**Computed volume per atom and density of states near the Fermi level for crystals of the CsCl type that contain ruthenium**

Using VASP, I obtained the volume per atom and density of states near the Fermi level of 7 crystals of the CsCl type that contain ruthenium at the SCAN level. These calculated values are listed in the table.

```
crystal  volume per atom (Å³)  DOS within 0.2 eV of the Fermi level (states/eV per atom)
ZrRu                     17.3                                                        0.2
HfRu                     16.4                                                        0.2
TaRu                     15.5                                                        1.4
TiRu                     14.4                                                        0.2
GaRu                     13.3                                                        0.8
AlRu                     13.0                                                        0.7
RuSi                     12.2                                                        0.1
```

The calculated volume per atom is smallest for RuSi, with 12.2 Å³, and largest for ZrRu, with 17.3 Å³. Knowing the density of states near the Fermi level of a crystal here gives no clear indication of its volume per atom. In the series TiRu 14.4 Å³, ZrRu 17.3 Å³, HfRu 16.4 Å³, where only one element changes down a group, the volume per atom does not change in one direction throughout.